## Computed mean nearest-neighbour distance and minimum direct gap of crystals that contain aluminium

We calculated mean nearest-neighbour distance and minimum direct gap for 14 crystals that contain aluminium. The runs used r2SCAN+D3(BJ) in the unnamed code. Results are in the table. Unlike the other columns, mean atomic mass is not a calculated value. It is set by the formula.

```
crystal,structure,mean atomic mass (u),mean nearest-neighbour distance (Å),minimum direct gap (eV)
AlHO2,Cmc2_1,15.00,1.43,6.28
Al2Si4O11,P-1,20.13,1.63,4.97
AlB3AsN3,Pmm2,22.04,1.55,1.14
Al2GaInO6,R3,33.45,1.91,4.26
ScAl2InN4,P3m1,33.72,1.96,1.99
Al2GaInN4,I-4,36.82,1.93,2.61
AlInO3,R-3c,37.96,1.93,2.85
AlGa4P5,Imm2,46.07,2.35,1.97
LaAl2BiO6,P-3m1,49.78,1.96,3.02
Mg2Al2Se5,P-3m1,55.27,2.45,1.89
MgAl2Se4,R-3m,56.31,2.39,1.80
AlBiO3,R-3c,56.79,2.00,3.14
Ba2TaAlO6,Fm-3m,57.86,2.14,4.15
Al3GaIn4Se12,R3,77.88,2.55,0.58
```

Sorting by mean atomic mass roughly sorts by mean nearest-neighbour distance too. A higher mean atomic mass mostly means a larger mean nearest-neighbour distance. Compare Ba2TaAlO6 and Mg2Al2Se5. Mean atomic mass: 57.86 u and 55.27 u. Mean nearest-neighbour distance: 2.14 Å and 2.45 Å. So Ba2TaAlO6 has the higher mean atomic mass but the smaller mean nearest-neighbour distance.